The table covers 10 crystals of three elements. Their volume per atom and formation energy were obtained from calculations with RPBE in VASP. Unlike the other columns, the mean atomic mass does not come from the calculations but from the formula.

\begin{tabular}{lrrr}
\hline
crystal & mean atomic mass (u) & volume per atom (Å³) & formation energy (eV/atom) \\
\hline
Ti2Al5Mo (P4/mmm) & 40.8 & 16.04 & -0.32 \\
CuAgSn2 (Pnnm) & 102.2 & 22.40 & 0.05 \\
TiNi4Si3 (R3) & 45.9 & 12.36 & -0.43 \\
HfSi2N4 (I-42d) & 41.5 & 10.79 & -0.97 \\
HfWSe8 (P422) & 99.4 & 24.30 & -0.37 \\
WSnO5 (Pmc2\_1) & 54.6 & 13.89 & -1.61 \\
Si3Ge3Sn2 (P3m1) & 67.4 & 26.02 & 0.14 \\
SnC2O6 (C222) & 26.5 & 12.59 & -0.69 \\
CdSnP2 (I-42d) & 73.3 & 27.05 & -0.11 \\
GaInSb2 (R3m) & 107.0 & 34.46 & -0.15 \\
\hline
\end{tabular}

The formation energy follows the volume per atom in most cases: a larger volume per atom, a higher formation energy. WSnO5 has a larger volume per atom than TiNi4Si3, 13.89 Å³ against 12.36 Å³, but a lower formation energy, −1.61 eV/atom against −0.43 eV/atom. This runs against the trend. GaInSb2 versus CuAgSn2 is a further counterexample: the volume per atom is larger for GaInSb2 (34.46 Å³ against 22.40 Å³), whereas the formation energy is lower for GaInSb2 (−0.15 eV/atom against 0.05 eV/atom). Si3Ge3Sn2 has the highest formation energy in the table (0.14 eV/atom), and WSnO5 has the lowest formation energy (−1.61 eV/atom).